For 7 crystals of space group Pm-3m that contain carbon, the density of states near the Fermi level, shear modulus and elastic constant C44 were calculated with LDA. The calculations were run in VASP, and the results are collected in the table below.

| crystal | DOS within 0.2 eV of the Fermi level (states/eV per atom) | shear modulus (GPa) | C44 (GPa) |
|---|---|---|---|
| ScHg3C | 0.551 | 14.36 | 11.9 |
| YAg3C | 0.743 | 27.50 | 25.4 |
| HfAg3C | 0.933 | 26.18 | 28.1 |
| ScAg3C | 0.827 | 39.48 | 28.3 |
| Sc3AlC | 0.242 | 90.72 | 84.2 |
| Hf3TaC4 | 0.182 | 213.62 | 192.5 |
| Ti4C3N | 0.223 | 215.88 | 197.2 |

Where the density of states near the Fermi level is higher, the shear modulus is mostly lower. ScAg3C and ScHg3C run against this tendency. ScAg3C has the higher density of states near the Fermi level (0.827 states/eV per atom against 0.551 states/eV per atom), yet its shear modulus is higher (39.48 GPa against 14.36 GPa). The density of states near the Fermi level ranges from 0.182 states/eV per atom for Hf3TaC4 to 0.933 states/eV per atom for HfAg3C. A mean density of states near the Fermi level of 0.834 states/eV per atom is found for the 3 crystals that contain silver. The rest of the table gives a mean of 0.299 states/eV per atom.